Computed c-axis Drude plasma energy, c-axis product of resistivity and mean free path and density of states near the Fermi level for elemental crystals

The following table holds c-axis Drude plasma energy, c-axis product of resistivity and mean free path and density of states near the Fermi level of 8 elemental crystals, as computed with WC in FLEUR MaX-R8.1. The structures come from an earlier relaxation with PBEsol, a different method from the one used here.

| crystal | structure | c-axis Drude plasma energy (eV) | c-axis product of resistivity and mean free path (×10⁻¹⁶ Ω m²) | DOS within 0.2 eV of the Fermi level (states/eV per atom) |
|---|---|---|---|---|
| Li | hcp | 6.54 | 9.92 | 0.49 |
| Tl | hcp | 8.67 | 8.68 | 0.41 |
| Re | hcp | 8.89 | 4.47 | 0.78 |
| Au | I4/mmm | 8.90 | 8.50 | 0.28 |
| Tc | hcp | 9.41 | 3.80 | 0.97 |
| Os | hcp | 9.52 | 4.31 | 0.57 |
| Ru | hcp | 9.61 | 3.76 | 0.76 |
| Sn | I4/mmm | 11.07 | 6.47 | 0.52 |

For the c-axis Drude plasma energy, Sn leads the table with 11.07 eV, and Li comes last with 6.54 eV. The c-axis Drude plasma energy and the c-axis product of resistivity and mean free path tend to move in opposite directions: a higher c-axis Drude plasma energy usually comes with a smaller c-axis product of resistivity and mean free path. Sn and Tc do not fit the tendency. With the higher c-axis Drude plasma energy (11.07 eV against 9.41 eV), Sn still has the larger c-axis product of resistivity and mean free path (6.47 ×10⁻¹⁶ Ω m² against 3.80 ×10⁻¹⁶ Ω m²). Re matches Au closely in c-axis Drude plasma energy (8.89 eV against 8.90 eV) but not in c-axis product of resistivity and mean free path, where it has 4.47 ×10⁻¹⁶ Ω m² against 8.50 ×10⁻¹⁶ Ω m².